# Table of electron affinity, ionisation energy and band gap for films with (100) faces

Using GPAW 26.7.0 with PBEsol, we calculated the electron affinity, ionisation energy and band gap of 12 films with (100) faces. Here are the numbers.

| crystal | crystal structure | film | electron affinity (eV) | ionisation energy (eV) | band gap (eV) |
|---|---|---|---|---|---|
| SiGe3(100) | P-4m2 | 5.9 Å, H-capped | 3.24 | 4.6 | 1.4 |
| Ga3SbAs2(100) | I-4m2 | 10.3 Å | 4.18 | 4.7 | 0.5 |
| Te5Se(100) | C2 | 17.6 Å | 4.48 | 4.9 | 0.4 |
| ZnCdHgTe3(100) | Imm2 | 9.0 Å | 3.93 | 5.1 | 1.1 |
| YAgTe2(100) | P-42_1m | 17.3 Å | 4.62 | 5.2 | 0.6 |
| Al5AsP4(100) | I-4 | 8.7 Å | 4.74 | 5.3 | 0.5 |
| CdCu2GeSe4(100) | I-42m | 14.3 Å | 4.98 | 5.6 | 0.6 |
| PbCl2(100) | Pnma | 15.1 Å | 2.92 | 5.7 | 2.8 |
| SrBrF(100) | P4/nmm | 10.4 Å | 1.56 | 5.8 | 4.3 |
| Ca3H2I4(100) | I4/mmm | 13.4 Å | 3.65 | 6.0 | 2.4 |
| Mg2SnO4(100) | Pbam | 7.8 Å | 4.76 | 6.6 | 1.8 |
| CsHF2(100) | I4/mcm | 9.2 Å | 1.09 | 7.5 | 6.4 |

- For the ionisation energy, the range runs from 4.6 eV for SiGe3(100) up to 7.5 eV for CsHF2(100).
- There is a tendency for a higher ionisation energy to come with a larger band gap, with some exceptions.
- One exception is Al5AsP4(100) compared with SiGe3(100): Al5AsP4(100) has the higher ionisation energy of the two (5.3 eV against 4.6 eV), yet its band gap is smaller (0.5 eV against 1.4 eV).